Table lists 14 crystals that contain thallium with elastic constant C44 and shear modulus, calculated with MACE-MPA-0+D3(BJ) in MACE.

\begin{tabular}{lrrr}
\hline
crystal & structure & C44 (GPa) & shear modulus (GPa) \\
\hline
TaNbTl2O6 & P4/mmm & 77 & 88 \\
GaTlCu2S4 & I-4 & 33 & 23 \\
AlTlSb2 & P-4m2 & 23 & 17 \\
NaTlSe2 & R-3m & 21 & 16 \\
In3TlCdAs4Se & R3m & 14 & 16 \\
TlSbO2 & P4mm & 14 & 12 \\
In2Tl2CdAs4Se & R3m & 12 & 14 \\
GaTlTeSe & R3m & 11 & 15 \\
InTl3CdAs4Se & R3m & 10 & 12 \\
NbTlC2 & P6\_3mc & 10 & 22 \\
GaTlSeS & P3m1 & 9 & 15 \\
GaTlS2 & P3m1 & 8 & 16 \\
Ga2Tl2TeSe3 & P3m1 & 6 & 10 \\
TlPbI3 & cubic perovskite & 2 & 6 \\
\hline
\end{tabular}

Range of shear modulus: from 6 GPa for TlPbI3 to 88 GPa for TaNbTl2O6. Where the shear modulus is higher, the elastic constant C44 is mostly higher too. GaTlS2 vs TlSbO2: the shear modulus of GaTlS2 is higher (16 GPa vs 12 GPa), its elastic constant C44 lower (8 GPa vs 14 GPa). Contrary to the trend.